## Table of band gap, ionisation energy and mean nearest-neighbour distance for films that contain antimony

Unnamed-code calculations with r2SCAN+D3(BJ)-ATM gave the band gap, ionisation energy and mean nearest-neighbour distance of the 9 films that contain antimony in the table.

```
crystal           crystal structure    film  band gap (eV)  ionisation energy (eV)  mean nearest-neighbour distance (Å)
AgSbS(100)                     Pnma  18.5 Å          0.396                     4.8                               2.4549
Ga2SbAs(11-20)                 P3m1   6.3 Å          0.708                     5.2                               2.4816
GaInSb2(100)                 Pmn2_1   8.9 Å          0.888                     4.8                               2.6854
AlInSbAs(11-20)                P3m1   6.6 Å          1.046                     5.3                               2.5345
In4CdSb4S(11-20)                R3m   4.5 Å          1.461                     5.1                               2.6835
Ga2BSbAs2(11-20)               P3m1   3.9 Å          1.526                     5.3                               2.2310
Ga2SbP(11-20)                   R3m   4.1 Å          1.743                     5.4                               2.3714
BSbO4(110)                 I4_1/amd   6.7 Å          2.105                     8.4                               1.5901
RbSbF6(11-20)                   R-3  15.5 Å          6.242                    10.2                               2.0201
```

GaInSb2(100) has the largest mean nearest-neighbour distance in the table (2.6854 Å), and BSbO4(110) has the smallest mean nearest-neighbour distance (1.5901 Å). Sorting by mean nearest-neighbour distance roughly reverses the order by ionisation energy, with lower ionisation energies mostly among crystals of larger mean nearest-neighbour distance. An exception: AlInSbAs(11-20) has a larger mean nearest-neighbour distance than AgSbS(100) (2.5345 Å against 2.4549 Å), yet its ionisation energy is higher (5.3 eV against 4.8 eV).